## Comparing work function and density of states near the Fermi level across films that contain cobalt

For 11 films that contain cobalt, we compute the work function and density of states near the Fermi level with optB86b-vdW, using VASP, and collect the results in the table below. The crystal structures come from an earlier relaxation with PBEsol.

<table>
<tr><th>crystal</th><th>crystal structure</th><th>film</th><th>work function (eV)</th><th>DOS within 0.2 eV of the Fermi level (states/eV per atom)</th></tr>
<tr><td>FeCo2Ru(010)</td><td>–</td><td>8 Å, Ru at the surface</td><td>5.27</td><td>1.361</td></tr>
<tr><td>FeCo(010)</td><td>–</td><td>8 Å, Fe at the surface</td><td>5.11</td><td>1.018</td></tr>
<tr><td>MnCo(110)</td><td>CsCl type</td><td>9.9 Å</td><td>4.94</td><td>1.183</td></tr>
<tr><td>Co4Pd3(100)</td><td>C2/m</td><td>15.6 Å</td><td>4.90</td><td>1.043</td></tr>
<tr><td>AlFeCo2(010)</td><td>–</td><td>8 Å, Al at the surface</td><td>4.83</td><td>0.960</td></tr>
<tr><td>AlCoCu(110)</td><td>half-Heusler</td><td>7.7 Å</td><td>4.71</td><td>1.103</td></tr>
<tr><td>ZrCo2Si2(100)</td><td>I4/mmm</td><td>5.6 Å</td><td>4.64</td><td>1.058</td></tr>
<tr><td>Al3CoCu(11-20)</td><td>P3m1</td><td>4.0 Å</td><td>4.64</td><td>0.791</td></tr>
<tr><td>LaCo2As2(101)</td><td>I4/mmm</td><td>7.5 Å</td><td>4.43</td><td>0.743</td></tr>
<tr><td>La2Al6CoCu(100)</td><td>–</td><td>8 Å, Co at the surface</td><td>4.02</td><td>0.704</td></tr>
<tr><td>LaCoSi(100)</td><td>P4/nmm</td><td>10.0 Å</td><td>3.12</td><td>0.566</td></tr>
</table>

As a rule, the table shows a higher density of states near the Fermi level for crystals whose work function is larger. The trend breaks for FeCo(010) and AlCoCu(110). Although the work function of FeCo(010) is larger (5.11 eV, compared with 4.71 eV for AlCoCu(110)), the density of states near the Fermi level of FeCo(010) is lower (1.018 states/eV per atom, compared with 1.103 states/eV per atom).

At 5.27 eV, the work function of FeCo2Ru(010) is the largest work function in the table. The smallest work function belongs to LaCoSi(100), with 3.12 eV. The mean work function is 3.86 eV for the 3 crystals that contain lanthanum, compared with 4.88 eV for the rest of the table.